## Crystals of space group I-42m that contain selenium compared by formation energy, lattice parameter c, density and mean nearest-neighbour distance

For 10 crystals of space group I-42m that contain selenium, formation energy, lattice parameter c, density and mean nearest-neighbour distance were calculated with PET-MAD-S 1.6+D3(BJ), using UPET 0.3.1. The results are collected below.

```
crystal     formation energy (eV/atom)  c (Å)  density (g/cm³)  mean nearest-neighbour distance (Å)
Zn2GeSe4                       -0.6160  10.52              5.1                                2.391
Cu2ZnSnSe4                     -0.4595  11.39              5.7                                2.425
CdCu2GeSe4                     -0.3973  10.99              5.7                                2.427
CdCu2SiSe4                     -0.4595  10.79              5.5                                2.365
AgAu2PSe4                       0.0273  10.88              7.3                                2.384
ZnIn2Se4                       -0.7486  11.36              5.4                                2.497
CdCu2SnSe4                     -0.4342  11.39              5.8                                2.457
Cu2AgPSe4                      -0.1835  10.29              5.7                                2.335
Li2AgPSe4                      -0.6550  10.60              4.3                                2.337
AlCd2AgSe4                     -0.7333  11.47              5.4                                2.482
```

AlCd2AgSe4 and Cu2AgPSe4 mark the two ends of the range in lattice parameter c, with 11.47 Å and 10.29 Å. Most crystals with a larger mean nearest-neighbour distance also have a larger lattice parameter c, with some exceptions. The trend does not always hold. Zn2GeSe4 has a larger mean nearest-neighbour distance than CdCu2SiSe4 (2.391 Å against 2.365 Å), yet its lattice parameter c is smaller: 10.52 Å compared with 10.79 Å. Down the group, the lattice parameter c increases steadily: CdCu2SiSe4 10.79 Å, CdCu2GeSe4 10.99 Å, CdCu2SnSe4 11.39 Å. The 3 crystals that contain phosphorus have a mean lattice parameter c of 10.59 Å, the others one of 11.13 Å.